Mercury-doped crystals: change in volume per atom and distance to the site's neighbours

The change in volume per atom and distance to the site's neighbours given here for 13 mercury-doped crystals were calculated, with GFN1-xTB as the method and tblite 0.8.0 as the code.

```
crystal     crystal structure                                                                defect  change in volume (%)  mean distance to neighbours (Å)
BP                   wurtzite                                            Hg-doped, cell of 72 atoms                 2.775                           2.3304
GaInP2                 Pmn2_1                                            Hg-doped, cell of 32 atoms                 0.998                           2.5880
Ga3InAs4                 Amm2                                            Hg-doped, cell of 32 atoms                 0.733                           2.6301
Al3GaAsP3                Pmm2                                            Hg-doped, cell of 32 atoms                 1.105                           2.6352
Al2In5AsP6               Imm2                                            Hg-doped, cell of 28 atoms                 1.156                           2.6416
InAs              zinc blende                                            Hg-doped, cell of 32 atoms                -0.419                           2.6418
Al6GaP7                    Cm                                            Hg-doped, cell of 42 atoms                 0.870                           2.6454
AlP               zinc blende                                            Hg-doped, cell of 32 atoms                 1.078                           2.6529
Al2GaAs3                 P3m1                                            Hg-doped, cell of 24 atoms                 1.527                           2.6593
Ga3AlAs4                 P3m1                                            Hg-doped, cell of 32 atoms                 2.040                           2.6647
Al2Ga3As5                Imm2                                            Hg-doped, cell of 30 atoms                 1.388                           2.6912
GaAs                 wurtzite                                            Hg-doped, cell of 36 atoms                 1.073                           2.6949
Al2AsP                    R3m  Hg-doped, +4.5% biaxial strain in the (0001) plane, cell of 28 atoms                 0.549                           2.7372
```

At the top of the range in change in volume per atom sits Hg-doped BP with 2.775 %, and at the bottom Hg-doped InAs with -0.419 %. No clear tendency links the change in volume per atom to the distance to the site's neighbours in this table. Splitting the table helps here: 4 crystals contain indium, with a mean change in volume per atom of 0.617 %, while the other crystals average 1.378 %.